### Table of band gap and formation energy for crystals that contain fluorine

Below are the band gap and formation energy of 11 crystals that contain fluorine, all calculated with PBEsol in Quantum ESPRESSO.

| crystal | band gap (eV) | formation energy (eV/atom) |
|---|---|---|
| SnF2 (fluorite) | 3.167 | -2.22 |
| BaSrI2F2 (P2_1/m) | 4.017 | -2.93 |
| Ti2BrNF2 (Pmmm) | 0.000 | -2.26 |
| Ca4BrClF6 (Pm) | 5.015 | -3.52 |
| Li2HfF6 (P-31m) | 7.725 | -3.49 |
| MgHgH3F (Amm2) | 0.000 | -0.55 |
| Ti2Pb2P3F3 (Pmmm) | 0.000 | -1.37 |
| Mg3ZnF8 (Immm) | 5.422 | -3.23 |
| LiAgSb2F12 (R-3m) | 1.799 | -2.23 |
| Cu2PF (P-4m2) | 0.000 | -0.43 |
| Ga4As3F3 (Cm) | 0.760 | -1.14 |

Crystals with a higher formation energy mostly have a smaller band gap, though not in every case. Ga4As3F3 doesn't follow this. Its formation energy is higher than that of Ti2BrNF2 (-1.14 eV/atom against -2.26 eV/atom), yet its band gap, 0.760 eV, is larger than the 0.000 eV of Ti2BrNF2. Cu2PF has the highest formation energy in the table, at -0.43 eV/atom, and Ca4BrClF6 the lowest, at -3.52 eV/atom. For SnF2 and Ti2BrNF2, a similar formation energy (-2.22 eV/atom, -2.26 eV/atom) goes with a clearly different band gap (3.167 eV, 0.000 eV).